### Ionisation energy, minimum direct gap and electron affinity of single layers

This table holds the ionisation energy, minimum direct gap and electron affinity that I calculated for 9 single layers. The calculations were done with rev-vdW-DF2 in CP2K.

| crystal | ionisation energy (eV) | minimum direct gap (eV) | electron affinity (eV) |
|---|---|---|---|
| TiS2 | 6.930 | 1.0 | 6.20 |
| SnSe2 | 6.162 | 1.0 | 5.47 |
| BiSbS3 | 6.249 | 1.3 | 5.40 |
| InGeSbSe4 | 5.662 | 0.7 | 5.09 |
| PtSn3Se8 | 5.901 | 0.9 | 5.01 |
| Hg2MoO4 | 7.243 | 2.3 | 5.00 |
| Si3H | 4.651 | 1.5 | 3.67 |
| ZnCl2 | 7.991 | 4.4 | 3.57 |
| ZnAl2S4 | 5.069 | 1.7 | 3.51 |

Sorting by minimum direct gap shows a tendency: the crystals with a larger minimum direct gap mostly have a smaller electron affinity. An exception is TiS2: its minimum direct gap (1.0 eV) is larger than that of InGeSbSe4 (0.7 eV), yet its electron affinity (6.20 eV) is larger than that of InGeSbSe4 (5.09 eV). I record a further deviation for BiSbS3 relative to PtSn3Se8: the minimum direct gap of BiSbS3 (1.3 eV) is larger than that of PtSn3Se8 (0.9 eV), whereas the electron affinity of BiSbS3 (5.40 eV) is larger than that of PtSn3Se8 (5.01 eV).